## Table of maximum zone-centre phonon frequency without LO shift, band gap, volume per atom and formation energy for crystals of space group Imm2

The data set covers 8 crystals of space group Imm2. For each crystal it gives maximum zone-centre phonon frequency without LO shift, band gap, volume per atom and formation energy, calculated with PBE+D3(BJ) using CP2K.

| crystal | max. phonon at Γ, no LO shift (cm⁻¹) | band gap (eV) | volume per atom (Å³) | formation energy (eV/atom) |
|---|---|---|---|---|
| AlGaInP3 | 434 | 1.474 | 22.0 | -0.39 |
| Al2GaSbAs2 | 353 | 1.037 | 24.8 | -0.26 |
| Al2InSbAs2 | 348 | 0.522 | 26.5 | -0.22 |
| GaIn2AsP2 | 357 | 0.458 | 24.8 | -0.27 |
| GaIn2Sb3 | 228 | 0.000 | 33.3 | -0.08 |
| GaIn2AsN2 | 554 | 0.000 | 17.9 | -0.08 |
| LaZnCu | 183 | 0.000 | 20.5 | -0.24 |
| GaIn2Sb2As | 238 | 0.000 | 31.0 | -0.10 |

Crystals with a larger band gap mostly have a lower formation energy. Compare Al2GaSbAs2 with GaIn2AsP2. The band gap of Al2GaSbAs2, 1.037 eV, is larger than the 0.458 eV of GaIn2AsP2. The formation energy of Al2GaSbAs2, -0.26 eV/atom, is higher than the -0.27 eV/atom of GaIn2AsP2. This goes against the tendency. For the 3 crystals that contain aluminium, the band gap averages 1.011 eV. For all others it averages 0.092 eV.